What follows is a table of 7 crystals that contain oxygen with their elastic constant C11 and bulk modulus. None of the values is measured. All were calculated at the PBEsol level using VASP.

| crystal | C11 (GPa) | bulk modulus (GPa) |
|---|---|---|
| Li2TaPO6 (R3) | 349 | 186 |
| HfTiPb2O6 (Fm-3m) | 333 | 186 |
| GaSiO3 (P-31m) | 351 | 149 |
| BaSnO3 (R-3) | 187 | 101 |
| ZnCuO2 (P3m1) | 194 | 147 |
| Mg2ZnCdO4 (P-4m2) | 190 | 122 |
| TiBiO3 (cubic perovskite) | 309 | 193 |

Of all the crystals listed, GaSiO3 has the highest elastic constant C11 (351 GPa) and BaSnO3 the lowest (187 GPa). There is a tendency here: where the bulk modulus is higher, the elastic constant C11 is mostly higher as well. One exception is TiBiO3 compared with GaSiO3. Although the bulk modulus of TiBiO3 is higher, at 193 GPa against 149 GPa, its elastic constant C11 of 309 GPa is lower than the 351 GPa of GaSiO3. A close match in bulk modulus does not guarantee one in elastic constant C11. GaSiO3 and ZnCuO2, at 149 GPa and 147 GPa, have elastic constants C11 of 351 GPa and 194 GPa.